Nitrogen interstitials, with calculated maximum atomic spin moment and gap between filled and empty levels

For 12 nitrogen interstitials, the maximum atomic spin moment and gap between filled and empty levels given here were computed at the PBE level using VASP.

```
crystal     crystal structure                                                                      defect  max. spin moment of an atom (μB)  gap between filled and empty levels (eV)
InAlN2                   P3m1  N interstitial, +1.5% biaxial strain in the (0001) plane, cell of 37 atoms                              0.37                                      0.00
GaInN2                   P3m1                                            N interstitial, cell of 37 atoms                              0.38                                      0.00
In5BN6                     Cm                                            N interstitial, cell of 37 atoms                              0.37                                      0.00
YN                zinc blende                                            N interstitial, cell of 33 atoms                              0.23                                      0.00
SrLiN                P4_2/mmc                                            N interstitial, cell of 25 atoms                              0.23                                      0.00
Al4GaN5                  C2/m                                            N interstitial, cell of 31 atoms                              0.21                                      0.02
AlN                  wurtzite                                            N interstitial, cell of 37 atoms                              0.39                                      0.26
Al2Ga3InN6               P3m1                                            N interstitial, cell of 37 atoms                              0.41                                      0.43
AlGa2N3                  P3m1                                            N interstitial, cell of 37 atoms                              0.41                                      0.55
Si2GeN4                    Pm                                            N interstitial, cell of 29 atoms                              0.30                                      0.75
AlB2N3                 Cmc2_1                                            N interstitial, cell of 49 atoms                              0.44                                      0.84
NaLiCr2O4                 P-1                                            N interstitial, cell of 33 atoms                              2.71                                      1.06
```

The maximum atomic spin moment is largest for the N interstitial in NaLiCr2O4 and smallest for the N interstitial in Al4GaN5, with values of 2.71 μB and 0.21 μB respectively. There is a general tendency for the gap between filled and empty levels to increase along with the maximum atomic spin moment, with some departures from it. One departure concerns the N interstitial in InAlN2 and the N interstitial in Al4GaN5. The maximum atomic spin moment is 0.37 μB for the N interstitial in InAlN2 and 0.21 μB for the N interstitial in Al4GaN5, while the gap between filled and empty levels is 0.00 eV and 0.02 eV respectively, so the gap between filled and empty levels of the N interstitial in InAlN2 is smaller despite the larger maximum atomic spin moment.